**Volume per atom and elastic constant C11 of crystals of space group I4mm**

Calculated volume per atom and elastic constant C11 are tabulated for 12 crystals of space group I4mm. Calculations were done with PET-OMat-S in UPET 0.3.1.

| crystal | volume per atom (Å³) | C11 (GPa) |
|---|---|---|
| Al6CoCuMo | 16.6 | 124.23 |
| CaGaNi2Si | 16.2 | 134.44 |
| Fe2Co2Au3 | 14.4 | 188.46 |
| AlCoRu | 12.8 | 252.90 |
| HfTiSnN3 | 12.0 | 376.43 |
| WMo3Si4Ge4 | 14.5 | 390.50 |
| ZrHf2CN2 | 12.1 | 441.50 |
| HfTaNbN3 | 11.3 | 449.27 |
| ZrTi2CN2 | 10.8 | 464.85 |
| TiNb2CN2 | 10.8 | 488.22 |
| WMoN2 | 11.7 | 527.09 |
| TaNbWC3 | 11.1 | 544.64 |

- Where the volume per atom is larger, the elastic constant C11 is usually lower.
- The trend is not followed by WMo3Si4Ge4 and AlCoRu. The volume per atom of WMo3Si4Ge4 is larger (14.5 Å³, against 12.8 Å³ for AlCoRu), while the elastic constant C11 of WMo3Si4Ge4, at 390.50 GPa, is higher than the 252.90 GPa of AlCoRu.
- With almost equal volume per atom, 14.4 Å³ for Fe2Co2Au3 and 14.5 Å³ for WMo3Si4Ge4, the two still differ clearly in elastic constant C11 (188.46 GPa and 390.50 GPa).